## Data brief on crystals of space group C2/c that contain palladium: formation energy, density and volume per atom

For 11 crystals of space group C2/c that contain palladium, I give the formation energy, density and volume per atom below. These are calculated values, obtained with MACE-MPA-0 as implemented in MACE 0.3.16. Unlike the other columns, the mean atomic mass follows from the formula alone.

```
crystal   formation energy (eV/atom)  density (g/cm³)  mean atomic mass (u)  volume per atom (Å³)
Li2PdO2                      -1.1896              4.6                  30.5                  11.0
Sr2MgPd2                     -0.5997              5.2                  82.5                  26.4
PdP2                         -0.4423              5.5                  56.1                  17.1
BaCaPdO3                     -2.0667              5.7                  55.3                  16.1
Sr2ZnPd2                     -0.6099              6.1                  90.7                  24.7
Sr2InPd2                     -0.6664              6.3                 100.6                  26.5
PdAs2                        -0.2827              7.0                  85.4                  20.4
Fe2Pd                         0.0447              9.0                  72.7                  13.4
Co2Pd                         0.0782              9.8                  74.8                  12.7
Ni2Pd                         0.0446              9.9                  74.6                  12.5
NiPd3                         0.0331             10.9                  94.5                  14.4
```

Where the density is higher, the formation energy is usually higher too. Sr2InPd2 and PdP2 do not fit the tendency. With 6.3 g/cm³ against 5.5 g/cm³, Sr2InPd2 has the higher density, while its formation energy of -0.6664 eV/atom is lower than the -0.4423 eV/atom of PdP2. I find the highest formation energy for Co2Pd (0.0782 eV/atom) and the lowest for BaCaPdO3 (-2.0667 eV/atom).